### Effective electron mass and band gap for a set of crystals of space group P-43m

For 7 crystals of space group P-43m, the effective electron mass and band gap were calculated with PBE, using PySCF. The values are collected below. These values rest on structures relaxed earlier with PBEsol.

```
crystal  electron mass (mₑ)  band gap (eV)
Al4AsP3               0.307          1.353
Al4As3P               0.376          1.499
Zr3HfS8               0.391          0.905
AlB3N4                0.403          3.631
ScB3N4                0.498          2.908
InB3N4                0.874          3.472
Zr3HfO8               1.210          4.206
```

On the whole, the band gap rises with the effective electron mass: where the effective electron mass is larger, the band gap tends to be larger too. Zr3HfS8 and Al4AsP3 go the other way. Although the effective electron mass of Zr3HfS8 is larger (0.391 mₑ versus 0.307 mₑ), its band gap of 0.905 eV is smaller than the 1.353 eV found for Al4AsP3.

Compared with measurement, band gaps from PBE are usually too small.